**Substitution energy and distance to the site's neighbours of zinc-doped crystals**

For this exercise we computed the substitution energy and distance to the site's neighbours of 18 zinc-doped crystals with PET-MAD-S 1.6, using UPET 0.3.1, and collected the results in the following table.

| crystal | crystal structure | defect | substitution energy (eV) | mean distance to neighbours (Å) |
|---|---|---|---|---|
| Al3Ga2SbAs4 | R3m | Zn-doped, cell of 40 atoms | 0.72 | 2.46 |
| AlInP2 | I-42d | Zn-doped, cell of 32 atoms | 0.29 | 2.41 |
| AlMoB | Cmcm | Zn-doped, cell of 30 atoms | 0.41 | 2.32 |
| CsAu | CsCl type | Zn-doped, cell of 32 atoms | 1.10 | 3.83 |
| AlBN2 | P3m1 | Zn-doped, −1% biaxial strain in the (0001) plane, cell of 36 atoms | 2.06 | 1.97 |
| LiNbS3 | R-3 | Zn-doped, cell of 30 atoms | 1.02 | 2.53 |
| CuAg4PdSn2 | Pm | Zn-doped, cell of 32 atoms | 0.70 | 2.94 |
| GaMo3 | Pm-3n | Zn-doped, cell of 32 atoms | 0.62 | 2.76 |
| In2B2AsP3 | Pm | Zn-doped, cell of 32 atoms | −0.48 | 2.31 |
| GaInAs2 | P-4m2 | Zn-doped, cell of 32 atoms | 0.31 | 2.44 |
| Ru | hcp | Zn-doped, cell of 36 atoms | −0.06 | 2.69 |
| MgAl3 | Cmmm | Zn-doped, cell of 32 atoms | 0.03 | 2.89 |
| Ti3Au | Pm-3n | Zn-doped, cell of 32 atoms | 1.08 | 2.83 |
| AlGaCO | P3m1 | Zn-doped, cell of 36 atoms | 0.58 | 2.21 |
| Cu | fcc | Zn-doped, cell of 27 atoms | −0.37 | 2.54 |
| AlNi | CsCl type | Zn-doped, cell of 32 atoms | 0.75 | 2.50 |
| Al2Ga4PN5 | P3m1 | Zn-doped, cell of 48 atoms | 2.89 | 2.04 |
| Al2Ga2InAs5 | R3m | Zn-doped, cell of 30 atoms | 0.54 | 2.45 |

Of all the crystals here, Zn-doped CsAu has the largest distance to the site's neighbours (3.83 Å), while Zn-doped AlBN2 has the smallest (1.97 Å). The distance to the site's neighbours and the substitution energy do not appear to be related in any clear way for these crystals.

Zn-doped LiNbS3 and Zn-doped Cu have nearly equal distances to the site's neighbours, 2.53 Å and 2.54 Å, yet quite different substitution energies, 1.02 eV and −0.37 eV. Averaged over the 3 crystals that contain boron, the distance to the site's neighbours comes to 2.20 Å, compared with 2.63 Å for the rest of the table. The defects are taken to be neutral, with energies given for atoms exchanged with the pure elements.